Computed minimum optical phonon frequency and formation energy for a set of crystals that contain zinc

We begin with a table of 11 crystals that contain zinc. It shows the minimum optical phonon frequency and formation energy of each crystal, calculated in SIESTA with PBE.

```
crystal,min. optical phonon at Γ (cm⁻¹),formation energy (eV/atom)
Na6ZnGa2 (R-3m),42,-0.01
Mg3ZnS4 (Pm-3m),62,-1.28
ZnCuO2 (R3m),78,-1.00
CaZn3O4 (Amm2),47,-1.77
CaZn2P2 (P-3m1),60,-0.76
ZnAlPd (half-Heusler),185,-0.44
LuYZnOs (F-43m),97,-0.34
Zn2BiBr (R-3m),29,-0.13
K2ZnO2 (Immm),-137,-1.26
ZnSnO2 (R3m),42,-1.20
ZnHgTeSe (P3m1),30,-0.34
```

- The minimum optical phonon frequency ranges from −137 cm⁻¹ for K2ZnO2 to 185 cm⁻¹ for ZnAlPd.
- We find no clear connection between formation energy and minimum optical phonon frequency among these crystals.
- A similar formation energy does not imply a similar minimum optical phonon frequency, as Mg3ZnS4 (−1.28 eV/atom, 62 cm⁻¹) and K2ZnO2 (−1.26 eV/atom, −137 cm⁻¹) show.

The table lists phonon frequencies, and by convention an imaginary frequency is written as a negative number. When one appears, we conclude that the structure, in this form, is not stable.